**Crystals of space group I4/mmm that contain cobalt, calculated formation energy, volume per atom and maximum atomic spin moment**

Below are formation energy, volume per atom and maximum atomic spin moment of 10 crystals of space group I4/mmm that contain cobalt. All values come from PBE calculations in VASP 6.6.1. With PBE, volumes usually come out slightly large and densities correspondingly slightly low.

```
crystal	formation energy (eV/atom)	volume per atom (Å³)	max. spin moment of an atom (μB)
ScCoNiSi3	-0.644	14.27	0.0
Sc4Co4Ge7	-0.624	15.34	0.0
Zr4Co4Ge7	-0.622	15.38	0.0
Ti4Co4Ge7	-0.507	14.08	0.0
HfAl8Co4	-0.492	13.78	0.0
V4Co4Ge7	-0.234	13.39	0.0
Ti4Co4Sn7	-0.175	17.53	0.0
Mn2CoNi12Pt	-0.060	11.52	3.4
Ca3Cd8Co4	0.060	20.21	1.3
Co5Pd3N2	0.073	11.52	1.6
```

Of the crystals listed, Co5Pd3N2 has the highest formation energy (0.073 eV/atom) and ScCoNiSi3 the lowest formation energy (−0.644 eV/atom). The formation energy and the maximum atomic spin moment largely follow each other: a higher formation energy usually comes with a larger maximum atomic spin moment. The trend does not hold for Ca3Cd8Co4 and Mn2CoNi12Pt. With 0.060 eV/atom against −0.060 eV/atom, the formation energy of Ca3Cd8Co4 is higher, while its maximum atomic spin moment, 1.3 μB against 3.4 μB, is smaller. Of the crystals listed, 4 contain germanium. Their mean formation energy is −0.497 eV/atom, compared with −0.206 eV/atom for the others.